Results for crystals that contain cadmium: maximum zone-centre phonon frequency without LO shift, mean nearest-neighbour distance and density

This report covers 12 crystals that contain cadmium. For each of them I calculated the maximum zone-centre phonon frequency without LO shift, mean nearest-neighbour distance and density with PET-OMat-S in UPET, and the table gives the values.

```
crystal,"max. phonon at Γ, no LO shift (cm⁻¹)",mean nearest-neighbour distance (Å),density (g/cm³)
Zn3Cd2SnO6 (P3m1),522,2.0677,5.891
Cd4Te2SeS (P3m1),251,2.7053,5.287
Cd3Pb2SeS4 (Imm2),253,2.6776,5.204
Mg2Cd2Te3Se (Pmmm),202,2.9285,5.737
MgCd3 (P6_3/mmc),184,3.0976,6.815
MgCd2MoO6 (I4/m),797,2.0195,6.140
CdHg5Te6 (C2),172,2.7442,7.753
Al11Cd (Amm2),299,2.8199,3.297
Cd5PbS6 (P3m1),286,2.5922,4.823
ZnCd2TeSe2 (P-3m1),151,2.8375,6.676
CdSnS2 (R-3m),220,2.8128,5.332
Cd4Pb2Se3S3 (P3m1),264,2.6705,5.327
```

Of the crystals in the table, MgCd3 has the largest mean nearest-neighbour distance (3.0976 Å) and MgCd2MoO6 the smallest mean nearest-neighbour distance (2.0195 Å). I see a general tendency for a higher maximum zone-centre phonon frequency without LO shift to go with a smaller mean nearest-neighbour distance. The trend fails for Al11Cd and Cd4Te2SeS. Al11Cd leads in maximum zone-centre phonon frequency without LO shift, 299 cm⁻¹ to 251 cm⁻¹, and yet its mean nearest-neighbour distance of 2.8199 Å is larger than the 2.7053 Å of Cd4Te2SeS.